**The maximum shift of a host atom and maximum gap near the Fermi level of point defects in crystals that contain iodine**

Below are 8 point defects in crystals that contain iodine. For each, the maximum shift of a host atom and maximum gap near the Fermi level were calculated. The calculations used LDA in CP2K.

```json
[
  {"crystal": "LaIO", "crystal structure": "P4/nmm", "defect": "I vacancy, cell of 23 atoms", "max. shift of a host atom (Å)": 0.03, "max. gap near the Fermi level (eV)": 2.550},
  {"crystal": "Bi2I5Br", "crystal structure": "Cm", "defect": "Br-on-I antisite (site 1 of 3), cell of 24 atoms", "max. shift of a host atom (Å)": 0.09, "max. gap near the Fermi level (eV)": 1.978},
  {"crystal": "K3I2Cl", "crystal structure": "C2/m", "defect": "O interstitial, +2.4% biaxial strain in the (11-20) plane, cell of 25 atoms", "max. shift of a host atom (Å)": 0.74, "max. gap near the Fermi level (eV)": 1.958},
  {"crystal": "TlI", "crystal structure": "I4/mmm", "defect": "Tl interstitial, +1% biaxial strain in the (001) plane, cell of 33 atoms", "max. shift of a host atom (Å)": 0.35, "max. gap near the Fermi level (eV)": 1.608},
  {"crystal": "MgScSe2I", "crystal structure": "I-4m2", "defect": "I vacancy, cell of 24 atoms", "max. shift of a host atom (Å)": 0.26, "max. gap near the Fermi level (eV)": 1.562},
  {"crystal": "Sn2I3Br", "crystal structure": "P3m1", "defect": "Sn vacancy (next to 6 I), cell of 23 atoms", "max. shift of a host atom (Å)": 0.16, "max. gap near the Fermi level (eV)": 1.557},
  {"crystal": "CuI", "crystal structure": "zinc blende", "defect": "Cu vacancy, cell of 31 atoms", "max. shift of a host atom (Å)": 0.07, "max. gap near the Fermi level (eV)": 1.383},
  {"crystal": "Cd2I3Cl", "crystal structure": "R-3m", "defect": "Cd interstitial, cell of 25 atoms", "max. shift of a host atom (Å)": 0.25, "max. gap near the Fermi level (eV)": 0.697}
]
```

In maximum gap near the Fermi level, the I vacancy in LaIO leads the table with 2.550 eV. The Cd interstitial in Cd2I3Cl comes last with 0.697 eV. Knowing the maximum shift of a host atom of a crystal in this table says little about its maximum gap near the Fermi level.